# Results for crystals that contain sulfur: density, mean nearest-neighbour distance and Fermi velocity

The table below lists the density, mean nearest-neighbour distance and Fermi velocity of 6 crystals that contain sulfur, as they were calculated with LDA in SIESTA. It is common for LDA to underestimate volumes slightly, so the densities obtained were expected to be slightly high.

\begin{tabular}{lrrr}
\hline
crystal & density (g/cm³) & mean nearest-neighbour distance (Å) & mean Fermi velocity (×10⁵ m/s) \\
\hline
AsS (rock salt) & 4.8 & 2.6467 & 12.44 \\
GaS (rock salt) & 4.9 & 2.5870 & 9.32 \\
NbS (NiAs type) & 6.9 & 2.4913 & 5.27 \\
GaAgSeS (Amm2) & 6.1 & 2.4519 & 9.10 \\
BePbTeS (R3m) & 7.1 & 2.3346 & 11.98 \\
NiS (rock salt) & 6.1 & 2.3069 & 7.11 \\
\hline
\end{tabular}

Crystals with a higher density tended to have a smaller mean nearest-neighbour distance. This did not hold for NbS and NiS. The density of NbS was higher (6.9 g/cm³ against 6.1 g/cm³), while its mean nearest-neighbour distance was larger (2.4913 Å against 2.3069 Å). The values of the density spanned the range between AsS, with 4.8 g/cm³, and BePbTeS, with 7.1 g/cm³.